Comparison of crystals of space group Pm-3m by formation energy, mean nearest-neighbour distance and density

For 9 crystals of space group Pm-3m, the table gives the formation energy, mean nearest-neighbour distance and density. These are calculated values, obtained with optB86b-vdW in VASP. The mean atomic mass in the table is taken from the formula, not from the calculations.

| crystal | formation energy (eV/atom) | mean atomic mass (u) | mean nearest-neighbour distance (Å) | density (g/cm³) |
|---|---|---|---|---|
| Mn3SnC | -0.09 | 59 | 2.10 | 8.46 |
| Fe3SnC | -0.05 | 60 | 2.06 | 8.94 |
| Y3AlO | -1.51 | 62 | 2.54 | 4.96 |
| Y3GaO | -1.55 | 70 | 2.53 | 5.76 |
| Y3InO | -1.58 | 80 | 2.57 | 6.18 |
| Ru3SnC | 0.04 | 87 | 2.21 | 10.66 |
| Hf4C3N | -1.36 | 96 | 2.30 | 13.02 |
| Hf4CN3 | -1.80 | 96 | 2.27 | 13.60 |
| Re3SnC | 0.49 | 138 | 2.25 | 16.02 |

By and large, the mean nearest-neighbour distance and the formation energy move in opposite directions here: where the mean nearest-neighbour distance is larger, the formation energy is usually lower. The trend does not hold for Y3AlO compared with Hf4CN3. Although Y3AlO has the larger mean nearest-neighbour distance, 2.54 Å against 2.27 Å, its formation energy of -1.51 eV/atom is higher than the -1.80 eV/atom of Hf4CN3. The same kind of exception appears for Re3SnC and Mn3SnC. The mean nearest-neighbour distance of Re3SnC is larger (2.25 Å against 2.10 Å for Mn3SnC), and still its formation energy is higher, with 0.49 eV/atom compared with -0.09 eV/atom. Of all entries, Y3InO has the largest mean nearest-neighbour distance (2.57 Å) and Fe3SnC has the smallest mean nearest-neighbour distance (2.06 Å).